Here 12 crystals that contain hafnium are set side by side by their maximum zone-centre phonon frequency without LO shift, formation energy and bulk modulus. Every value was computed with PET-OMat-S using UPET.

```
crystal            max. phonon at Γ, no LO shift (cm⁻¹)  formation energy (eV/atom)  bulk modulus (GPa)
Hf2AlCu (P4/mmm)                                  282.7                       -0.23                 116
HfMoP2 (Imm2)                                     372.0                       -0.90                 170
Li2HfNiS4 (P2/m)                                  396.1                       -1.14                  51
Hf3Ti4TaSi8 (Pm)                                  424.8                       -0.74                 153
Zr2Hf2TiN5 (Immm)                                 554.9                       -1.78                 242
ZrHfMo4N6 (R3)                                    560.9                       -0.79                 291
HfTi2N3 (I4/mmm)                                  586.7                       -1.78                 257
HfCrC (P3m1)                                      590.1                       -0.29                 154
Hf5Ti3C4 (P3m1)                                   613.2                       -0.62                 136
Hf2Ti4CN (P-3m1)                                  633.1                       -0.70                 124
HfTiNb2C4 (R3m)                                   673.8                       -0.74                 259
Hf3Ge3N8 (C2)                                     831.0                       -0.76                 121
```

At one end of the range stands Hf3Ge3N8, whose maximum zone-centre phonon frequency without LO shift of 831.0 cm⁻¹ is the highest here. At the other end is Hf2AlCu, with 282.7 cm⁻¹. Comparing the maximum zone-centre phonon frequency without LO shift with the bulk modulus reveals no obvious pattern among these crystals.